# Point defects in crystals that contain scandium: change in volume per atom, density of states near the Fermi level and distance to the site's neighbours

Below are change in volume per atom, density of states near the Fermi level and distance to the site's neighbours for 17 point defects in crystals that contain scandium, as obtained from calculations with PBEsol in VASP 6.6.1.

| crystal | crystal structure | defect | change in volume (%) | DOS within 0.4 eV of the Fermi level (states/eV per atom) | mean distance to neighbours (Å) |
|---|---|---|---|---|---|
| ScTaB4 | Pmmm | 6.25% P | 3.04 | 0.20 | 1.9281 |
| ScTi3N4 | Cmmm | 12.5% C | 0.87 | 0.34 | 2.1276 |
| ScTaN2 | P6_3/mmc | O-doped, cell of 32 atoms | 0.13 | 0.21 | 2.2330 |
| ScRh3B | Pm-3m | Al-doped, cell of 35 atoms | 3.43 | 0.55 | 2.2368 |
| ScTiN2 | P4/mmm | Pb-doped, cell of 32 atoms | 2.51 | 0.32 | 2.2434 |
| Sc4Co7Ge6 | Im-3m | 16.7% Si | -0.90 | 0.61 | 2.3509 |
| ScAlInAs3 | P3m1 | 16.7% C | -8.21 | 0.36 | 2.3983 |
| ScNi3 | Cu3Au type | 4.17% Co | -0.11 | 0.95 | 2.5806 |
| ScCo3B2 | P6/mmm | Ta-doped, cell of 36 atoms | -0.62 | 0.57 | 2.8040 |
| ScNi2 | cubic Laves | Nb-doped, cell of 24 atoms | -0.70 | 0.87 | 2.8252 |
| ScZn3 | P6_3/mmc | 25% Hf | -0.81 | 0.45 | 2.8378 |
| ScAl | CsCl type | Ta-doped, cell of 32 atoms | -1.05 | 0.56 | 2.8420 |
| ScAg | CsCl type | Au-doped, cell of 32 atoms | -0.14 | 1.01 | 2.9022 |
| Sc6FeSb2 | P-62m | Pb-doped, cell of 27 atoms | 0.57 | 0.99 | 3.0306 |
| Y2Sc2Si3 | P-6m2 | Sb-doped, cell of 28 atoms | 3.09 | 0.61 | 3.0899 |
| Mg2Sc | P6_3/mmc | 6.25% Al | -1.47 | 1.03 | 3.1425 |
| Sc5Si3 | P6_3/mcm | Mn-doped, cell of 32 atoms | -1.46 | 0.71 | 3.1653 |

Crystals with a larger distance to the site's neighbours tend to have a higher density of states near the Fermi level as well. The tendency does not hold for ScZn3 with 25% Hf compared with Sc4Co7Ge6 with 16.7% Si. With distance to the site's neighbours values of 2.8378 Å and 2.3509 Å, their densities of states near the Fermi level are 0.45 states/eV per atom and 0.61 states/eV per atom, so the density of states near the Fermi level of ScZn3 with 25% Hf is lower. Ta-doped ScAl and ScNi3 with 4.17% Co also depart from the tendency. Ta-doped ScAl has the larger distance to the site's neighbours, 2.8420 Å compared with 2.5806 Å, but its density of states near the Fermi level of 0.56 states/eV per atom is lower than the 0.95 states/eV per atom of ScNi3 with 4.17% Co. Of all entries, Mg2Sc with 6.25% Al shows the highest density of states near the Fermi level (1.03 states/eV per atom) and ScTaB4 with 6.25% P the lowest (0.20 states/eV per atom).